Listed below are the longitudinal speed of sound and Grüneisen parameter of 9 crystals of two elements, as calculated with PET-OMAD-S using UPET.

| crystal | structure | longitudinal speed of sound (km/s) | Grüneisen parameter at 300 K |
|---|---|---|---|
| TiO2 | P2_1/c | 8.465 | 1.42 |
| Ni3Si | Cu3Au type | 6.854 | 2.06 |
| NiRh3 | P-6m2 | 5.975 | 2.64 |
| Ni4W | I4/m | 5.487 | 1.99 |
| RuSe2 | Pnnm | 5.442 | 1.59 |
| CoBi | NiAs type | 3.914 | 1.99 |
| BaO | zinc blende | 3.303 | 0.89 |
| RbO | Immm | 3.142 | 1.35 |
| Te5Se | P1 | 2.557 | 0.12 |

In general, a larger Grüneisen parameter is accompanied by a higher longitudinal speed of sound. This trend is not followed by Ni4W and TiO2. For Ni4W, the Grüneisen parameter is 1.99 and the longitudinal speed of sound is 5.487 km/s, while for TiO2 they are 1.42 and 8.465 km/s. Thus the Grüneisen parameter of Ni4W is larger, but its longitudinal speed of sound is lower.

With 2.64, NiRh3 has the largest Grüneisen parameter of all crystals in the table, whereas the Grüneisen parameter of Te5Se is smallest, at 0.12. When the crystals are divided according to whether they contain nickel, the mean Grüneisen parameter is 2.23 for the 3 that do and 1.23 for those that do not.